Table of mean nearest-neighbour distance and density for crystals of space group Pmmn

For 6 crystals of space group Pmmn, the mean nearest-neighbour distance and density given here come from SevenNet-0+D3(BJ) calculations run in SevenNet. Mean atomic masses are taken from the formulas, not from the calculations.

| crystal | mean atomic mass (u) | mean nearest-neighbour distance (Å) | density (g/cm³) |
|---|---|---|---|
| ZrHfSe4 | 98 | 2.7259 | 7.0 |
| ZrHfS4 | 66 | 2.5622 | 5.5 |
| ZrHfO4 | 56 | 2.0804 | 8.2 |
| Nb2O5 | 38 | 1.8804 | 4.4 |
| VClO | 34 | 2.1227 | 3.5 |
| V2O5 | 26 | 1.7197 | 3.3 |

A larger mean nearest-neighbour distance generally goes with a higher mean atomic mass across these crystals. The tendency does not hold for VClO and ZrHfO4. With a larger mean nearest-neighbour distance (2.1227 Å against 2.0804 Å), VClO still has a lower mean atomic mass (34 u against 56 u).

The mean nearest-neighbour distance ranges from 1.7197 Å for V2O5 to 2.7259 Å for ZrHfSe4. In ZrHfO4 2.0804 Å, ZrHfS4 2.5622 Å, ZrHfSe4 2.7259 Å, one element moves down its group and the mean nearest-neighbour distance rises throughout.